Calculated here with PBE+U in VASP 6.6.1: band gap on the k-point mesh and volume per atom of 13 crystals that contain barium, one row per crystal. Zero stands for any gap under 0.1 eV.

| crystal | structure | gap on the k-point mesh (eV) | volume per atom (Å³) |
|---|---|---|---|
| BaSrNi3F10 | C2/m | 5.6 | 13.3 |
| BaNa2Fe4F12 | Cm | 3.5 | 14.2 |
| Ba2NiAs2O8 | C2/m | 2.7 | 17.9 |
| Ba3ScCoO6 | R-3c | 2.6 | 15.1 |
| BaCr2Fe2O7 | R32 | 2.0 | 19.9 |
| Ba2CrSi2O8 | Pba2 | 1.4 | 14.9 |
| BaMnAgF6 | Cc | 1.1 | 18.0 |
| BaEuHg2S4 | Pmc2_1 | 0.9 | 27.3 |
| BaEu2Zr2S7 | I4/mmm | 0.3 | 25.9 |
| Ba4SrMn5O15 | P4/mmm | 0.0 | 12.6 |
| Ba2V2AgO6 | I4/mmm | 0.0 | 16.6 |
| Ba3VFeO7 | I4mm | 0.0 | 14.7 |
| BaEu2Rh4Ge16 | I4/mmm | 0.0 | 20.8 |

For this set, volume per atom shows no obvious dependence on band gap on the k-point mesh. The largest volume per atom in the table belongs to BaEuHg2S4 (27.3 Å³), the smallest volume per atom to Ba4SrMn5O15 (12.6 Å³).